**Calculated values of static permittivity, elastic constant C44 and volume per atom for crystals of three elements**

The table lists the static permittivity, elastic constant C44 and volume per atom of 10 crystals of three elements, calculated with PBEsol in VASP 6.6.1.

```
crystal  structure  static relative permittivity  C44 (GPa)  volume per atom (Å³)
Al3BiO6         R3                          21.1         83                10.002
In2MoO6      P-31m                          41.0        114                11.823
CaPbF4        R-3m                          15.4         37                15.196
YAuO2     P6_3/mmc                          11.9          8                16.165
Cs2PdF6      Fm-3m                           5.5          7                19.853
Cs2PtF6      Fm-3m                           5.5          7                20.035
Y2MgS4      spinel                          13.1         30                24.060
KAu3Se2      P-3m1                          14.0         11                26.980
Mg3Te2S       P3m1                           8.0         10                29.438
NaAlTe2      I-42d                           9.2         11                33.014
```

The 3 crystals that contain oxygen had a mean elastic constant C44 of 68 GPa. The others had a mean of 16 GPa. A higher elastic constant C44 tended to go with a higher static permittivity. Y2MgS4 (elastic constant C44 30 GPa, static permittivity 13.1) and KAu3Se2 (elastic constant C44 11 GPa, static permittivity 14.0) did not fit: the crystal with the higher elastic constant C44 had the lower static permittivity.